Calculated density, effective electron mass and effective hole mass (method PBEsol, code VASP 6.6.1) are tabulated for 14 crystals of four elements.

```
crystal      structure  density (g/cm³)  electron mass (mₑ)  hole mass (mₑ)
La2TaNbO8           P2            6.957                2.30             1.9
TaAlSi2O8        I-4m2            5.569                1.21             1.9
ZnCdHgS3            C2            6.463                0.21             0.7
ZnAl4As4S          R3m            3.770                0.16             0.3
MgZn2HgS4         P3m1            4.667                0.15             0.4
MgCdTeS            R3m            4.349                0.14             0.3
Zr2HfSnO8          I-4            7.524                0.90             1.5
AlGa2As2P           C2            4.395                0.09             0.2
Zn4Te2SeS          R3m            5.360                0.09             0.2
La8SeS7O4           Pm            5.513                0.65             0.9
AlGa2BP4            Cm            3.511                0.41             0.3
LaTa3Pb3O12        R3m            9.943                0.70             0.9
ScGa4InN6           Cm            5.813                0.17             0.5
Al3InCd2Se8         C2            4.820                0.16             0.4
```

- LaTa3Pb3O12 has the highest density in the table (9.943 g/cm³), and AlGa2BP4 has the lowest density (3.511 g/cm³).
- Across the table, density and effective hole mass largely rise together.
- Compare LaTa3Pb3O12 and TaAlSi2O8: density 9.943 g/cm³ and 5.569 g/cm³, effective hole mass 0.9 mₑ and 1.9 mₑ. Despite the higher density, LaTa3Pb3O12 has the smaller effective hole mass.
- TaAlSi2O8 and La8SeS7O4 have nearly the same density (5.569 g/cm³ and 5.513 g/cm³) but clearly different effective hole masses (1.9 mₑ and 0.9 mₑ).
- The mean density is 7.490 g/cm³ for the 3 crystals that contain tantalum and 5.108 g/cm³ for all others.